# Defect formation energy, maximum atomic spin moment and density of states near the Fermi level of point defects in crystals that contain manganese

None of the values below were measured. The defect formation energy, maximum atomic spin moment and density of states near the Fermi level of these 6 point defects in crystals that contain manganese were calculated with PBE in SIESTA 5.4.2.

```
crystal     crystal structure                                                defect  defect formation energy (eV)  max. spin moment of an atom (μB)  DOS within 0.4 eV of the Fermi level (states/eV per atom)
Mn2CoCuSb2                R3m                          Co vacancy, cell of 23 atoms                         0.595                               4.2                                                       0.37
MnAl4Cu                  I422                   Mn-on-Al antisite, cell of 24 atoms                         0.803                               3.6                                                       0.46
MnPdAs                  P-62m  As vacancy (next to 3 Mn and 6 Pd), cell of 26 atoms                         0.022                               4.0                                                       0.46
MnGaCo2               Heusler                   Mn-on-Ga antisite, cell of 32 atoms                         0.730                               2.9                                                       0.69
MnAuSn           half-Heusler                          Mn vacancy, cell of 23 atoms                         0.790                               4.2                                                       0.40
MnNi6O8                 Fm-3m                   Mn-on-Ni antisite, cell of 30 atoms                        -1.968                               4.1                                                       0.46
```

Looking at density of states near the Fermi level alone, the Mn-on-Ga antisite in MnGaCo2 leads with 0.69 states/eV per atom, and the Co vacancy in Mn2CoCuSb2 trails with 0.37 states/eV per atom. As a rule, the maximum atomic spin moment falls as the density of states near the Fermi level rises in this table. All defects here are neutral, and their energies refer to atoms exchanged with the pure elements.